### Computed surface energy and work function for selected films that contain indium

The values in the table were not taken from experiment but calculated with PBE in GPAW 26.7.0: they gave the surface energy and work function of 9 films that contain indium.

| crystal | crystal structure | film | surface energy (J/m²) | work function (eV) |
|---|---|---|---|---|
| InBi(11-20) | NiAs type | 6.5 Å | 0.310 | 4.397 |
| InAuSn(001) | C2/m | 5.8 Å | 0.327 | 4.056 |
| InSb(100) | I-4m2 | 17.9 Å | 0.341 | 4.122 |
| InAu2BiSb2(11-20) | R3m | 7.0 Å | 0.421 | 4.174 |
| InP(110) | rock salt | 3.9 Å | 0.446 | 4.656 |
| InS(010) | Pnnm | 16.0 Å | 0.762 | 4.430 |
| In2Ni3Sb2(001) | C2/m | 15.4 Å | 0.844 | 4.407 |
| InNiCu(11-20) | P3m1 | 6.3 Å | 1.059 | 4.401 |
| Zr2InNi2(100) | P4/mbm | 10.8 Å | 1.885 | 3.665 |

The highest surface energy in the table belonged to Zr2InNi2(100), at 1.885 J/m², while InBi(11-20) had the lowest surface energy, at 0.310 J/m². In this table, the work function and the surface energy showed no clear relation to each other. We split the table into the 3 crystals that contain nickel and the others. The mean surface energy was 1.263 J/m² for the first group and 0.434 J/m² for the second. Nearly equal work functions did not mean similar surface energies: InBi(11-20) and InNiCu(11-20), at 4.397 eV and 4.401 eV, had surface energies of 0.310 J/m² and 1.059 J/m².